The table lists 6 films with (100) faces that contain oxygen. For each, it gives the band gap, mean nearest-neighbour distance, ionisation energy and surface energy. All values were calculated with PBE+D3 in CP2K.

| crystal | crystal structure | film | band gap (eV) | mean nearest-neighbour distance (Å) | ionisation energy (eV) | surface energy (J/m²) |
|---|---|---|---|---|---|---|
| AlNO4(100) | I-4 | 9.2 Å | 2.742 | 1.416 | 7.3 | -0.6 |
| Bi2SO2(100) | I4/mmm | 7.6 Å | 1.528 | 2.331 | 5.1 | 0.7 |
| Al2O3(100) | C2/m | 17.4 Å | 4.383 | 1.794 | 6.8 | 0.9 |
| LaCuSeO(100) | P4/nmm | 8.1 Å | 1.426 | 2.352 | 3.6 | 1.0 |
| BAsO4(100) | I-4 | 4.5 Å | 2.609 | 1.504 | 6.3 | 1.3 |
| SnO2(100) | rutile | 9.5 Å | 1.150 | 2.070 | 8.2 | 1.3 |

Among these crystals, Al2O3(100) has the largest band gap. SnO2(100) has the smallest one. A larger mean nearest-neighbour distance mostly goes with a smaller band gap. The link is not strict. An exception is Bi2SO2(100) compared with SnO2(100). Its mean nearest-neighbour distance is larger: 2.331 Å versus 2.070 Å. Its band gap is larger: 1.528 eV versus 1.150 eV.